## A table of calculated band gap, volume per atom and density for crystals that contain fluorine

For 12 crystals that contain fluorine, the band gap, volume per atom and density were computed at the r2SCAN level with VASP 6.6.1. The values are given in the table.

| crystal | band gap (eV) | volume per atom (Å³) | density (g/cm³) |
|---|---|---|---|
| AgF (CsCl type) | 0.00 | 13.177 | 7.99 |
| CaFeAsF (P4/nmm) | 0.00 | 15.461 | 5.10 |
| LiAgF2 (P4/mmm) | 0.77 | 13.040 | 4.86 |
| ZnAgF3 (Pnma) | 1.99 | 12.440 | 6.15 |
| TaTlF8 (Amm2) | 2.16 | 13.432 | 6.64 |
| AlTlF4 (P4/mmm) | 4.75 | 13.932 | 6.11 |
| CaPb3F8 (Pm-3m) | 4.84 | 16.300 | 6.91 |
| ScTlF4 (P4/mmm) | 4.91 | 17.841 | 5.05 |
| SrIF (P4/nmm) | 5.09 | 27.620 | 4.68 |
| Ca4H3F5 (P-43m) | 5.35 | 13.418 | 2.66 |
| Li3InF6 (Fm-3m) | 5.89 | 12.543 | 3.30 |
| BeF2 (P3_121) | 9.44 | 10.780 | 2.42 |

Among these crystals, the volume per atom was largest for SrIF, with 27.620 Å³, and smallest for BeF2, with 10.780 Å³. Within this set of crystals, the density showed no clear dependence on the volume per atom.

Density was obtained as the mean atomic mass divided by the volume per atom. With mass in u and volume in Å³, the quotient was multiplied by 1.6605 to give g/cm³. The density of AgF (7.99 g/cm³) and that of Ca4H3F5 (2.66 g/cm³) differed clearly, although their volume per atom was nearly the same, at 13.177 Å³ and 13.418 Å³.